# Results for films with (010) faces that contain phosphorus: surface energy, electron affinity, minimum direct gap and ionisation energy

This table holds surface energy, electron affinity, minimum direct gap and ionisation energy of 18 films with (010) faces that contain phosphorus, each computed with PBEsol using Quantum ESPRESSO 7.5.

```
crystal,crystal structure,film,surface energy (J/m²),electron affinity (eV),minimum direct gap (eV),ionisation energy (eV)
In3SbAsP(010),Cm,4.4 Å,0.440,3.6,1.54,5.093
AlGa2As2P(010),Imm2,4.0 Å,0.645,3.8,1.60,5.378
Al2GaInP4(010),Cm,3.9 Å,0.707,3.8,2.15,5.788
Ga2AsP(010),Cm,17.6 Å,0.697,3.9,1.31,5.031
GaIn2As2P(010),Imm2,4.2 Å,0.515,4.0,0.97,4.976
Ga2In3As2P3(010),Imm2,8.2 Å,0.661,4.1,0.90,4.924
AlGa2In2P5(010),Cm,7.9 Å,0.781,4.1,1.51,5.414
Ga4InP5(010),Cm,7.8 Å,0.806,4.2,1.41,5.337
Ga4Sb2AsP(010),Cm,10.3 Å,0.596,4.2,0.73,4.795
B4PN3(010),Cm,6.5 Å,0.995,4.3,0.87,5.090
Al3SbAsP(010),Cm,8.2 Å,0.742,4.3,1.22,5.329
Al2In2As3P(010),Cm,10.3 Å,0.683,4.4,1.18,5.174
Al5SbAs2P2(010),Imm2,8.1 Å,0.790,4.4,0.91,4.935
Al3Ga2P5(010),Cm,7.7 Å,0.940,4.4,1.50,5.619
AlB3PN3(010),Cm,4.2 Å,1.392,4.7,0.68,5.335
AlIn2Sb2P(010),Cm,6.6 Å,0.582,4.7,0.66,4.992
Al2In3As2P3(010),Cm,6.1 Å,0.760,4.8,0.77,5.261
AlGa3As3P(010),Cm,6.0 Å,0.799,5.0,0.43,5.187
```

The minimum direct gap is largest for Al2GaInP4(010) and smallest for AlGa3As3P(010), at 2.15 eV and 0.43 eV. As a rule, though not without exceptions, a crystal with a larger electron affinity has a smaller minimum direct gap. Not every pair follows this. For Al3Ga2P5(010) the electron affinity is 4.4 eV, for Ga2In3As2P3(010) it is 4.1 eV, yet the minimum direct gap of Al3Ga2P5(010), at 1.50 eV, is larger than the 0.90 eV of Ga2In3As2P3(010). Likewise, Al2In2As3P(010) has a larger electron affinity than Ga4Sb2AsP(010) (4.4 eV against 4.2 eV) while its minimum direct gap (1.18 eV) is larger than that of Ga4Sb2AsP(010) (0.73 eV).